Gap between filled and empty levels, defect formation energy and outward shift of the neighbours of point defects in crystals that contain zirconium

We collect here the gap between filled and empty levels, defect formation energy and outward shift of the neighbours of 13 point defects in crystals that contain zirconium. Each value was computed with PBE+D3(BJ) using the unnamed plane-wave code.

```
crystal       crystal structure                                                                  defect  gap between filled and empty levels (eV)  defect formation energy (eV)  mean outward shift of neighbours (Å)
ZrTiS4                    P-3m1                                     Zr-on-Ti antisite, cell of 24 atoms                                     0.081                         -0.84                                  0.09
ZrSeS                      P3m1                        S-on-Se antisite (site 2 of 3), cell of 36 atoms                                     0.061                         -0.49                                 -0.03
Zr3HfSe7S                  P3m1                       Hf-on-Zr antisite (site 1 of 3), cell of 36 atoms                                     0.159                          0.02                                 -0.02
Zr2SeS3                    P3m1                        Se-on-S antisite (site 3 of 3), cell of 54 atoms                                     0.340                          0.55                                  0.03
ZrHf3Se3S5                   Cm                        Se-on-S antisite (site 2 of 5), cell of 24 atoms                                     0.332                          0.55                                  0.02
Zr2TiSnN4Cl4               Fmm2                                     Ti-on-Zr antisite, cell of 36 atoms                                     1.309                          0.77                                 -0.05
ZrSe2                 CdI2 type                                            Se vacancy, cell of 23 atoms                                     0.000                          0.95                                  0.33
ZrHfBr8                      P2                              Br vacancy (site 4 of 4), cell of 29 atoms                                     0.298                          3.58                                  0.34
Zr2Sn2Se5S3                  Cm                     Sn vacancy (next to 1 S and 5 Se), cell of 23 atoms                                     0.000                          3.73                                 -0.34
ZrPCl                      P3m1  Cl vacancy, +2.4% biaxial strain in the (0001) plane, cell of 26 atoms                                     0.000                          3.94                                  0.14
Zr3Se4S2                  P-3m1                      Se-on-Zr antisite (next to 6 Se), cell of 36 atoms                                     0.285                          4.85                                 -0.04
ZrTiSe2S2                  P3m1                                            Zr vacancy, cell of 23 atoms                                     0.174                          6.45                                  0.13
ZrHf2S6                    C2/m                                            Hf vacancy, cell of 26 atoms                                     0.975                          7.17                                 -0.04
```

Across the table, the defect formation energy is highest for the Hf vacancy in ZrHf2S6 and lowest for the Zr-on-Ti antisite in ZrTiS4. The two values are 7.17 eV and -0.84 eV. Within this table, the defect formation energy and the gap between filled and empty levels show no evident correlation.

The defects are neutral. Their energies refer to atoms exchanged with the pure elements.